Below we give the elastic constants C11 for 7 crystals that contain iridium, as calculated with PET-OMat-S in UPET 0.3.1. We obtain the mean atomic mass from the chemical formula, not from the calculations.

| crystal | structure | mean atomic mass (u) | C11 (GPa) |
|---|---|---|---|
| Sr2CoIrO6 | I4/m | 52.24 | 190.7 |
| NiIrSi4 | R-3m | 60.54 | 195.4 |
| Co2NiIrGe4 | P4/mmm | 82.41 | 196.5 |
| ZrGaIr4 | F-43m | 154.97 | 260.9 |
| Ir4SiGe | P-6m2 | 144.93 | 289.8 |
| FeIr3 | Cu3Au type | 158.13 | 300.1 |
| NiIrRu2 | P3m1 | 113.26 | 482.2 |

A higher mean atomic mass mostly goes with a higher elastic constant C11 in this set. One exception is ZrGaIr4: its mean atomic mass is higher than that of NiIrRu2 (154.97 u against 113.26 u), yet its elastic constant C11 is lower (260.9 GPa against 482.2 GPa).